# Computed outward shift of the neighbours and gap between filled and empty levels of selected point defects in crystals that contain magnesium

In the table, calculated values of the outward shift of the neighbours and gap between filled and empty levels are given for 9 point defects in crystals that contain magnesium. The calculations were performed with VASP 6.6.1 at the PBEsol level.

\begin{tabular}{lrrrr}
\hline
crystal & crystal structure & defect & mean outward shift of neighbours (Å) & gap between filled and empty levels (eV) \\
\hline
Mg3CdTe3Se & Pmm2 & Cd vacancy, cell of 31 atoms & -0.38 & 1.02 \\
MgZnCdO3 & P3m1 & Zn-on-Mg antisite (site 2 of 2), cell of 36 atoms & 0.01 & 0.19 \\
MgZnCd2O4 & Pm & Mg-on-Zn antisite, cell of 32 atoms & 0.00 & 0.62 \\
Mg2Pb2Se3S & Cm & S vacancy (next to 3 Mg and 3 Pb), cell of 31 atoms & 0.04 & 0.30 \\
SrMg2CS & P3m1 & S vacancy, cell of 29 atoms & -0.06 & 1.04 \\
Mg2CdHgTe4 & Cm & Te vacancy (next to 2 Cd and 2 Mg), cell of 31 atoms & -0.20 & 1.23 \\
MgCo2S4 & spinel & Co vacancy, cell of 27 atoms & 0.18 & 0.00 \\
BaSrMgTeO6 & F-43m & Mg vacancy, cell of 39 atoms & 0.05 & 0.00 \\
LiMgN & Pnma & Mg-on-Li antisite, cell of 24 atoms & 0.04 & 0.00 \\
\hline
\end{tabular}

Of all entries, the Co vacancy in MgCo2S4 has the largest outward shift of the neighbours and the Cd vacancy in Mg3CdTe3Se the smallest, with 0.18 Å and -0.38 Å respectively. The gap between filled and empty levels and the outward shift of the neighbours are found to change in opposite directions in most cases. Not every pair fits. For the S vacancy in Mg2Pb2Se3S the gap between filled and empty levels is 0.30 eV and the outward shift of the neighbours is 0.04 Å. For the Zn-on-Mg antisite in MgZnCdO3 they are 0.19 eV and 0.01 Å. The outward shift of the neighbours of the S vacancy in Mg2Pb2Se3S is larger, although its gap between filled and empty levels is larger. A pair with closely matching gaps between filled and empty levels is formed by the Cd vacancy in Mg3CdTe3Se (1.02 eV) and the S vacancy in SrMg2CS (1.04 eV). Their outward shifts of the neighbours are nevertheless clearly apart, at -0.38 Å and -0.06 Å. A mean outward shift of the neighbours of -0.18 Å is obtained for the 3 crystals that contain tellurium, compared with 0.03 Å for the rest.